### A comparison of formation energy, volume per atom and transverse speed of sound in crystals of space group Pm

The table gives calculated values of the formation energy, volume per atom and transverse speed of sound for 10 crystals of space group Pm. The calculations were done in UPET 0.3.1 with PET-OMat-S.

| crystal | formation energy (eV/atom) | volume per atom (Å³) | transverse speed of sound (km/s) |
|---|---|---|---|
| B4PN3 | -0.599 | 7.335 | 8.550 |
| Co3Mo3Si2Ge2 | -0.192 | 14.136 | 2.872 |
| Mg2Zn2CdTe5 | -0.620 | 32.875 | 1.820 |
| V2Co3PtSi2 | -0.304 | 12.492 | 2.399 |
| Fe9NiPdPt | 0.012 | 12.505 | 2.116 |
| AlInAg2Se4 | -0.447 | 27.566 | 1.610 |
| Ni5Pd3Si2Ge6 | -0.354 | 14.443 | 2.417 |
| PdPtGe | -0.468 | 15.714 | 1.651 |
| Pd4Ir4Si7Ge | -0.612 | 15.006 | 2.690 |
| Fe3CoB4 | -0.361 | 7.908 | 4.510 |

Crystals with a higher transverse speed of sound mostly have a smaller volume per atom, although this is a tendency and not a strict rule. Pd4Ir4Si7Ge departs from this tendency: its transverse speed of sound is higher than that of Fe9NiPdPt (2.690 km/s against 2.116 km/s), yet its volume per atom is larger (15.006 Å³ against 12.505 Å³). The largest volume per atom is found for Mg2Zn2CdTe5 and the smallest for B4PN3, with values of 32.875 Å³ and 7.335 Å³.